### Crystals of space group C2 and their band gap and effective hole mass

We calculated the band gap and effective hole mass of 9 crystals of space group C2 with PBE, using SIESTA. The results are given in the table. The structures used here had been relaxed with r2SCAN.

```
crystal        band gap (eV)  hole mass (mₑ)
GaIn3Hg2Se8             0.88             0.2
Ga3InHg2Se8             1.04             0.3
Si5SnC6                 1.40             0.5
Zr3Ge3N8                1.57             1.0
Hf3Ge3N8                1.77             0.9
LuInSi2O7               3.56             2.9
ScInSi2O7               3.62             2.6
Sc2AlInSi4O14           3.92             2.6
ScAlSi2O7               4.53             2.4
```

The effective hole mass ranges from 0.2 mₑ for GaIn3Hg2Se8 to 2.9 mₑ for LuInSi2O7. The band gap tends to be larger in crystals whose effective hole mass is larger. Compare LuInSi2O7 and ScAlSi2O7. The effective hole mass is 2.9 mₑ for LuInSi2O7 and 2.4 mₑ for ScAlSi2O7. The band gap of LuInSi2O7, 3.56 eV, is nevertheless smaller than that of ScAlSi2O7, 4.53 eV. Averaged over the 4 crystals that contain oxygen, the effective hole mass is 2.6 mₑ. The other crystals average 0.6 mₑ.